## Computed density and volume per atom for crystals of the Cu3Au type that contain osmium

Using PBE in the unnamed plane-wave code, we calculated the density and volume per atom of 11 crystals of the Cu3Au type that contain osmium, and the results are collected in the table below.

```
crystal	density (g/cm³)	volume per atom (Å³)
CrOs3	18.8	13.78
ZnOs3	18.4	14.38
PdOs3	19.5	14.44
Al3Os	7.8	14.52
GaOs3	18.2	14.57
Os3Mo	18.9	14.66
Os3Cl	16.9	14.92
CdOs3	18.3	15.51
BaOs3	16.0	18.34
Ba3Os	7.4	33.82
K3Os	3.6	35.28
```

For volume per atom, K3Os sits at the upper end of the table with 35.28 Å³ and CrOs3 at the lower end with 13.78 Å³. The volume per atom and the density pull in opposite directions for most of these crystals, a larger volume per atom generally coming with a lower density.

The trend is not without exceptions. The volume per atom of CdOs3 is larger than that of Al3Os, 15.51 Å³ compared with 14.52 Å³, but the density of CdOs3 is higher: 18.3 g/cm³ against 7.8 g/cm³. One might expect the roomier crystal to be the lighter, but CdOs3 is denser than Al3Os. Its atoms weigh 170.8 u on average, against 67.8 u, and since density is mass per volume, that difference decides the matter. A further exception comes from PdOs3 and CrOs3. The volume per atom of PdOs3 is larger, 14.44 Å³ compared with 13.78 Å³, but its density of 19.5 g/cm³ is higher than the 18.8 g/cm³ found for CrOs3. Because density is the mean atomic mass divided by the volume per atom, heavier atoms can compensate for a looser packing. That is what happens with PdOs3: its atoms average 169.3 u, against 155.7 u for CrOs3, so it is the denser crystal despite its larger volume per atom. A similar volume per atom need not mean a similar density. PdOs3 and Al3Os are all but level on volume per atom, at 14.44 Å³ and 14.52 Å³, but their density comes to 19.5 g/cm³ and 7.8 g/cm³ respectively.

Measured volumes are usually slightly smaller than those from PBE, which means its densities are slightly low.